Crystals of three elements, calculated density of states near the Fermi level, minimum optical phonon frequency and maximum zone-centre phonon frequency without LO shift

For 7 crystals of three elements, density of states near the Fermi level, minimum optical phonon frequency and maximum zone-centre phonon frequency without LO shift were calculated with PBE using GPAW. The results are tabulated below.

| crystal | structure | DOS within 0.2 eV of the Fermi level (states/eV per atom) | min. optical phonon at Γ (cm⁻¹) | max. phonon at Γ, no LO shift (cm⁻¹) |
|---|---|---|---|---|
| GePb2C | P3m1 | 0.42 | 30.83 | 418.09 |
| LiIn4Cu | I422 | 0.42 | 57.41 | 355.02 |
| LiMgSn | P6_3/mmc | 0.38 | -41.12 | 277.12 |
| Ta2VMn | P2/m | 1.00 | 113.11 | 260.56 |
| Mg2AgGe | F-43m | 0.49 | 69.35 | 233.32 |
| AlNi2Se2 | I4/mmm | 1.05 | -50.45 | 221.84 |
| RuWGe2 | Heusler | 1.19 | 68.25 | 200.51 |

- Of the crystals listed, RuWGe2 has the highest density of states near the Fermi level (1.19 states/eV per atom) and LiMgSn the lowest density of states near the Fermi level (0.38 states/eV per atom).
- Where the maximum zone-centre phonon frequency without LO shift is higher, the density of states near the Fermi level is mostly lower.
- The trend does not hold for GePb2C and LiMgSn. With 418.09 cm⁻¹ against 277.12 cm⁻¹, the maximum zone-centre phonon frequency without LO shift of GePb2C is higher, while its density of states near the Fermi level, 0.42 states/eV per atom against 0.38 states/eV per atom, is higher.

In the phonon table, a negative frequency stands for an imaginary one. Any structure that has such a frequency is not stable in this form.